**Crystals of space group Pmn2_1: calculated Poisson's ratio and formation energy**

For 10 crystals of space group Pmn2_1, the Poisson's ratio and formation energy were determined by calculation. The method was SevenNet-0 and the code was SevenNet 0.13.0.

| crystal | Poisson's ratio | formation energy (eV/atom) |
|---|---|---|
| Al2SeS | 0.247 | -0.70 |
| IrRuSiGe | 0.372 | -0.52 |
| NiPdB | 0.452 | -0.19 |
| Tl2Ag2AsCl | 0.401 | -0.26 |
| NaBiSeS | 0.337 | -0.62 |
| InNi2Sb | 0.423 | -0.18 |
| PdRuSiGe | 0.384 | -0.52 |
| In2SeS | 0.308 | -0.49 |
| NiPtSiGe | 0.410 | -0.51 |
| Mo2SiC | 0.395 | -0.20 |

Values of the formation energy range from -0.70 eV/atom for Al2SeS to -0.18 eV/atom for InNi2Sb. A higher formation energy is, for the most part, accompanied by a higher Poisson's ratio. Comparing In2SeS with PdRuSiGe illustrates a departure from the trend. With a formation energy of -0.49 eV/atom against -0.52 eV/atom, In2SeS might be expected to follow the pattern, yet its Poisson's ratio of 0.308 is lower than the 0.384 found for PdRuSiGe. Likewise, Mo2SiC exceeds NiPtSiGe in formation energy, with a higher value of -0.20 eV/atom against -0.51 eV/atom, whilst its Poisson's ratio of 0.395 is lower than the 0.410 obtained for NiPtSiGe. The mean formation energy is -0.60 eV/atom for the 3 crystals that contain selenium and -0.34 eV/atom for all others.